## Minimum direct gap and ionisation energy of films with (010) faces

I calculated the minimum direct gap and ionisation energy of 9 films with (010) faces with r2SCAN+rVV10, using VASP 6.6.1, and the values are collected in the table below. The structures themselves come from an earlier relaxation with PBE.

```
crystal,crystal structure,film,minimum direct gap (eV),ionisation energy (eV)
Ba2PdO3(010),Immm,4.1 Å,1.21,3.18
Ga3SbP2(010),Imm2,12.2 Å,0.97,4.76
Ga3SbAs2(010),Imm2,18.8 Å,0.63,4.81
B2AsN(010),C2/m,6.5 Å,0.34,5.21
AlIn3P4(010),Cm,10.3 Å,1.65,5.59
MgSiP2(010),Pna2_1,12.1 Å,2.02,5.88
BaAg2SnSe4(010),I222,7.7 Å,1.79,5.88
Zn4SeS3(010),Cm,9.8 Å,2.63,6.25
LiInSe2(010),Pna2_1,4.3 Å,2.62,6.43
```

- Where the ionisation energy is higher, the minimum direct gap is mostly larger as well.
- One case that goes against this is B2AsN(010) and Ba2PdO3(010): B2AsN(010) has the higher ionisation energy of the two (5.21 eV against 3.18 eV), yet its minimum direct gap of 0.34 eV is smaller than the 1.21 eV of Ba2PdO3(010).
- Among the 3 crystals that contain selenium, the mean minimum direct gap is 2.35 eV, compared with 1.14 eV for the remaining ones.